**Crystals that contain gadolinium: net spin moment per atom, formation energy and volume per atom**

The net spin moment per atom, formation energy and volume per atom shown here for 11 crystals that contain gadolinium were not measured but calculated, with PBE+U as implemented in VASP.

```
crystal             net moment per atom (μB)  formation energy (eV/atom)  volume per atom (Å³)
Gd12Ni6Pb (Im-3)                        4.66                       -0.31                 25.41
GdNiP (P6_3/mmc)                        2.42                       -1.19                 17.43
Gd3Mn2C6 (P6_3/m)                       1.70                       -0.23                 13.24
LiGdSiO4 (Pnma)                         1.00                       -3.37                 12.65
GdNi5Ge (P6_3/mmc)                      0.96                       -0.35                 13.59
Rb2KGdCl6 (Fm-3m)                       0.70                       -2.49                 36.37
La2GdV2C6 (I4/mmm)                      0.62                        0.09                 14.72
Gd2Mn3Cu9P7 (Pm)                        0.46                       -0.44                 14.28
GdMn6Sn6 (P6/mmm)                       0.45                       -0.12                 17.88
Gd2Ru4Ge5 (Cmcm)                        0.00                       -0.40                 19.36
GdGa3Ir2 (Cmcm)                         0.00                       -0.62                 17.92
```

No clear relation between the formation energy and the net spin moment per atom was evident in this table. Of the crystals in the table, La2GdV2C6 had the highest formation energy, at 0.09 eV/atom, and LiGdSiO4 the lowest, at -3.37 eV/atom.